Listed below are 7 crystals of space group P4/nmm with their Poisson's ratio, bulk modulus and elastic constant C13. All values were computed with PET-OMAD-S using UPET 0.3.1.

```
crystal   Poisson's ratio  bulk modulus (GPa)  C13 (GPa)
NaAgTe             0.3244                29.7      22.98
BaClF              0.3136                44.6      35.70
NaBe2Ge2           0.2586                67.6      32.43
KLiTe              0.2428                19.5      13.34
HfSiSe             0.2323               115.0      77.95
ZrSiSe             0.2283               108.6      71.71
TiSiSe             0.2265               117.2      74.81
```

Of the crystals listed, HfSiSe has the highest elastic constant C13 (77.95 GPa) and KLiTe the lowest (13.34 GPa). A higher elastic constant C13 mostly goes with a higher bulk modulus in these crystals. A deviation: BaClF has elastic constant C13 35.70 GPa and bulk modulus 44.6 GPa, while NaBe2Ge2 has elastic constant C13 32.43 GPa and bulk modulus 67.6 GPa. Although the elastic constant C13 of BaClF is higher, its bulk modulus is lower. Averaged over the 3 crystals that contain selenium, the elastic constant C13 is 74.82 GPa. The average over the others is 26.11 GPa. Replacing one element by the next heavier member of its group does not move the elastic constant C13 consistently in one direction (TiSiSe 74.81 GPa, ZrSiSe 71.71 GPa, HfSiSe 77.95 GPa).